## Calculated density of states near the Fermi level and defect formation energy for point defects in crystals that contain hafnium

The table below lists the density of states near the Fermi level and defect formation energy of 12 point defects in crystals that contain hafnium, calculated with PBE+D3(BJ) in GPAW.

| crystal | crystal structure | defect | DOS within 0.4 eV of the Fermi level (states/eV per atom) | defect formation energy (eV) |
|---|---|---|---|---|
| Hf4Te5Se3 | P3m1 | Te-on-Se antisite (site 3 of 3), cell of 36 atoms | 0.25 | 0.803 |
| ZrHf4TeSe9 | P3m1 | Cu interstitial, cell of 46 atoms | 0.17 | 0.405 |
| HfTaSe4 | P-6m2 | Se vacancy (next to 3 Ta), cell of 23 atoms | 0.33 | 2.546 |
| HfReSe2S2 | P-6m2 | Se vacancy, cell of 23 atoms | 0.53 | 2.627 |
| HfTi4Se10 | P-3m1 | Se vacancy (site 4 of 5), cell of 44 atoms | 0.38 | 2.411 |
| HfTaSe2S2 | Pm | S vacancy (next to 1 Hf and 2 Ta), cell of 23 atoms | 0.34 | 3.288 |
| Hf3Ti2Te4Se6 | P3m1 | Hf vacancy (site 2 of 3), cell of 44 atoms | 0.45 | 6.725 |
| ZrHfTe2Se2 | P3m1 | Li interstitial, cell of 25 atoms | 0.27 | -1.610 |
| HfTe2 | CdI2 type | Hf interstitial, +1.2% biaxial strain in the (0001) plane, cell of 28 atoms | 0.36 | 1.917 |
| HfTaSeS3 | P3m1 | S vacancy (site 1 of 3), cell of 23 atoms | 0.35 | 3.906 |
| ZrHfTeS3 | P3m1 | S vacancy (site 2 of 3), cell of 23 atoms | 0.36 | 4.051 |
| ZrHfTa2S8 | P2/m | S vacancy (next to 2 Hf and 1 Ta), cell of 23 atoms | 0.47 | 3.994 |

- The density of states near the Fermi level ranges from 0.17 states/eV per atom for the Cu interstitial in ZrHf4TeSe9 to 0.53 states/eV per atom for the Se vacancy in HfReSe2S2.
- On the whole, the density of states near the Fermi level tends to be higher where the defect formation energy is higher.
- Compare the S vacancy in ZrHfTeS3 and the Se vacancy in HfReSe2S2: the defect formation energy is higher for the S vacancy in ZrHfTeS3 (4.051 eV, against 2.627 eV), but the density of states near the Fermi level is lower (0.36 states/eV per atom, against 0.53 states/eV per atom).
- Of the S vacancy in HfTaSe2S2 and the Se vacancy in HfTi4Se10, the S vacancy in HfTaSe2S2 has the higher defect formation energy, 3.288 eV to 2.411 eV, and still its density of states near the Fermi level (0.34 states/eV per atom) is lower than that of the Se vacancy in HfTi4Se10 (0.38 states/eV per atom). So this pair breaks the tendency too.
- Taking the 5 crystals that contain sulfur on their own, their density of states near the Fermi level averages 0.41 states/eV per atom, against 0.32 states/eV per atom for the rest.

The defects are neutral, and their energies are for atoms exchanged with the pure elements.